### Crystals of three elements and their density of states near the Fermi level and Fermi velocity

This table covers density of states near the Fermi level and Fermi velocity for 10 crystals of three elements. The numbers come from calculations. They were run in CP2K with PBEsol. These calculations used fixed structures. They had been relaxed earlier with LDA.

| crystal | structure | DOS within 0.2 eV of the Fermi level (states/eV per atom) | mean Fermi velocity (×10⁵ m/s) |
|---|---|---|---|
| LiMg2Sn | Cm | 0.307 | 9.755 |
| Hf2CN | R-3m | 0.212 | 9.549 |
| TaWMo | Fmm2 | 0.463 | 7.964 |
| ZrTaC2 | R-3m | 0.275 | 7.438 |
| NiPdSi2 | P4mm | 0.271 | 6.463 |
| CdHgS2 | R-3m | 0.295 | 4.351 |
| NiIrSi2 | P4mm | 0.417 | 4.190 |
| CoNiCu2 | P4mm | 0.672 | 3.634 |
| CoNiSi2 | P4mm | 0.466 | 3.349 |
| TaWN2 | P3m1 | 0.761 | 2.746 |

The density of states near the Fermi level and the Fermi velocity tend to move in opposite directions. A higher density of states near the Fermi level usually comes with a lower Fermi velocity. Not every pair fits. LiMg2Sn has the higher density of states near the Fermi level, 0.307 states/eV per atom compared with 0.271 states/eV per atom for NiPdSi2. Its Fermi velocity, 9.755 ×10⁵ m/s, is higher than the 6.463 ×10⁵ m/s of NiPdSi2.

Among these crystals, LiMg2Sn has the highest Fermi velocity. TaWN2 has the lowest one. 4 of the crystals contain nickel. Their mean Fermi velocity is 4.409 ×10⁵ m/s. For the others it is 6.967 ×10⁵ m/s. A similar density of states near the Fermi level does not mean a similar Fermi velocity. TaWMo has 0.463 states/eV per atom and CoNiSi2 has 0.466 states/eV per atom. Yet their Fermi velocity values are 7.964 ×10⁵ m/s and 3.349 ×10⁵ m/s.